Calculated values of change in volume per atom, gap between filled and empty levels and distance to the site's neighbours are given for 11 yttrium-doped crystals. The calculations used HSE06 in the unnamed plane-wave code.

| crystal | crystal structure | defect | change in volume (%) | gap between filled and empty levels (eV) | mean distance to neighbours (Å) |
|---|---|---|---|---|---|
| LaCO | C2/m | Y-doped, cell of 24 atoms | -2.3 | 4.45 | 2.308 |
| InN | wurtzite | Y-doped, cell of 48 atoms | 0.7 | 0.91 | 2.235 |
| Cu2ZnSnSe4 | I-4 | Y-doped, cell of 32 atoms | 1.0 | 0.00 | 2.711 |
| Sc4C3 | I-43d | Y-doped, cell of 56 atoms | 1.0 | 1.03 | 2.373 |
| ScN | rock salt | Y-doped, cell of 54 atoms | 1.1 | 0.91 | 2.319 |
| Sc2S3 | Fddd | Y-doped, cell of 40 atoms | 1.2 | 2.01 | 2.685 |
| HfNb3O6 | R-3 | Y-doped, cell of 40 atoms | 1.3 | 0.70 | 2.215 |
| Sr2GeO4 | Ama2 | Y-doped, cell of 28 atoms | 1.3 | 1.53 | 2.210 |
| InSb | zinc blende | Y-doped, cell of 32 atoms | 1.4 | 0.63 | 2.979 |
| ScNbO4 | P2/c | Y-doped, cell of 24 atoms | 2.4 | 5.22 | 2.243 |
| TiO2 | I4_1/amd | Y-doped, cell of 54 atoms | 2.6 | 0.66 | 2.170 |

The data show no evident relation between the gap between filled and empty levels and the distance to the site's neighbours. Crystals that contain oxygen (5 in the table) average 2.51 eV in gap between filled and empty levels, and the rest 0.92 eV. Of all the entries, Y-doped ScNbO4 has the largest gap between filled and empty levels, at 5.22 eV. The smallest gap between filled and empty levels, 0.00 eV, is found for Y-doped Cu2ZnSnSe4.